Calculated distance to the site's neighbours and density of states near the Fermi level of 10 gallium-doped crystals that contain germanium are given below. Method: PBE. Program: GPAW.

\begin{tabular}{lrrrr}
\hline
crystal & crystal structure & defect & mean distance to neighbours (Å) & DOS within 0.4 eV of the Fermi level (states/eV per atom) \\
\hline
Mo3Ge & Pm-3n & Ga-doped, cell of 32 atoms & 2.7737 & 0.52 \\
WGe2 & I4/mmm & Ga-doped, cell of 27 atoms & 2.7491 & 0.29 \\
MoGe2 & I4/mmm & Ga-doped, cell of 27 atoms & 2.7477 & 0.28 \\
WSiGe & I4mm & Ga-doped, cell of 27 atoms & 2.6997 & 0.22 \\
W4Si7Ge & Amm2 & Ga-doped, cell of 24 atoms & 2.6806 & 0.20 \\
Ge3Sn & P3m1 & Ga-doped, cell of 36 atoms & 2.5795 & 0.13 \\
SiGe3Sn2 & P3m1 & Ga-doped, cell of 24 atoms & 2.4877 & 0.13 \\
Si3Ge4Sn & R3m & Ga-doped, cell of 32 atoms & 2.4635 & 0.09 \\
Si2GeC & Pmm2 & Ga-doped, cell of 32 atoms & 2.4446 & 0.18 \\
SiGe4C & P3m1 & Ga-doped, cell of 24 atoms & 2.4146 & 0.14 \\
\hline
\end{tabular}

Distance to the site's neighbours: maximum 2.7737 Å (Ga-doped Mo3Ge), minimum 2.4146 Å (Ga-doped SiGe4C). Crystals with a higher density of states near the Fermi level mostly have a larger distance to the site's neighbours as well. Compare Ga-doped Si2GeC and Ga-doped Ge3Sn: density of states near the Fermi level 0.18 states/eV per atom against 0.13 states/eV per atom, distance to the site's neighbours 2.4446 Å against 2.5795 Å. Here the higher density of states near the Fermi level comes with a distance to the site's neighbours that is smaller. The same departure occurs for Ga-doped SiGe4C relative to Ga-doped Si3Ge4Sn: with density of states near the Fermi level at 0.14 states/eV per atom against 0.09 states/eV per atom, the distance to the site's neighbours of Ga-doped SiGe4C is smaller, at 2.4146 Å against 2.4635 Å. Of the crystals listed, 6 contain silicon. Their mean distance to the site's neighbours is 2.5318 Å, against 2.7125 Å for the others.